Calculated birefringence and elastic constant C12 for crystals that contain strontium

For 9 crystals that contain strontium, the birefringence and elastic constant C12 were calculated with LDA in VASP. The results are given below.

| crystal | structure | birefringence, extraordinary less ordinary index | C12 (GPa) |
|---|---|---|---|
| SrSe | rock salt | 0.00 | 15.2 |
| SrTiO3 | cubic perovskite | 0.00 | 109.8 |
| SrZr2PbO6 | Fm-3m | 0.00 | 88.9 |
| SrTi2PbO6 | Fm-3m | 0.00 | 123.9 |
| SrCaS2 | R-3m | 0.01 | 32.3 |
| SrMgO2 | R-3m | 0.00 | 93.9 |
| Sr2ZrPbO6 | P4/mmm | −0.02 | 136.8 |
| SrCaO2 | R-3m | 0.00 | 65.9 |
| Sr2HfTiO6 | P4mm | −0.06 | 133.3 |

- At 136.8 GPa, the elastic constant C12 of Sr2ZrPbO6 is the highest in the set. The elastic constant C12 of SrSe, 15.2 GPa, is the lowest.
- The elastic constant C12 mostly decreases as the birefringence increases, with some exceptions.
- Compare SrCaS2 and SrSe: the birefringence is 0.01 for SrCaS2 and 0.00 for SrSe, so SrCaS2 has the higher birefringence. Its elastic constant C12 is nevertheless higher, at 32.3 GPa against 15.2 GPa.
- A mean elastic constant C12 of 122.3 GPa is found for the 3 crystals that contain titanium. The other crystals average 72.2 GPa.